## Calculated mean nearest-neighbour distance and ionisation energy for films with (010) faces

I ran PBEsol calculations in the unnamed plane-wave code for 10 films with (010) faces, and the table gives their mean nearest-neighbour distance and ionisation energy.

| crystal | crystal structure | film | mean nearest-neighbour distance (Å) | ionisation energy (eV) |
|---|---|---|---|---|
| ZnCd2Hg2S5(010) | Cm | 8.1 Å | 2.3962 | 5.8 |
| Zn5TeSe2S2(010) | Imm2 | 6.0 Å | 2.3588 | 5.2 |
| Ga2In2BiP3(010) | Cm | 6.1 Å | 2.4519 | 4.8 |
| Cd2Ag3BiO6(010) | C2/m | 5.1 Å | 2.0746 | 5.1 |
| RuTeSe(010) | Pmn2_1 | 18.5 Å | 2.4780 | 4.6 |
| Ag2Te(010) | P2_1/c | 6.6 Å | 2.7127 | 4.8 |
| ZrTiPb2O6(010) | Amm2 | 8.0 Å | 2.0134 | 5.4 |
| CdSiN2(010) | Pna2_1 | 13.3 Å | 1.8447 | 5.7 |
| Ga3InSb2AsP(010) | Cm | 6.3 Å | 2.4726 | 4.9 |
| TaGaO4(010) | P2/c | 11.2 Å | 1.9002 | 7.6 |

Of the crystals in the table, TaGaO4(010) has the highest ionisation energy, at 7.6 eV, and RuTeSe(010) has the lowest ionisation energy, at 4.6 eV. Crystals with a higher ionisation energy mostly have a smaller mean nearest-neighbour distance. The tendency does not hold for ZnCd2Hg2S5(010) and Cd2Ag3BiO6(010). With 5.8 eV against 5.1 eV, ZnCd2Hg2S5(010) has the higher ionisation energy, but its mean nearest-neighbour distance, 2.3962 Å, is larger than that of Cd2Ag3BiO6(010), 2.0746 Å. ZnCd2Hg2S5(010) and CdSiN2(010) have nearly the same ionisation energy (5.8 eV and 5.7 eV) but clearly different values of the mean nearest-neighbour distance (2.3962 Å and 1.8447 Å).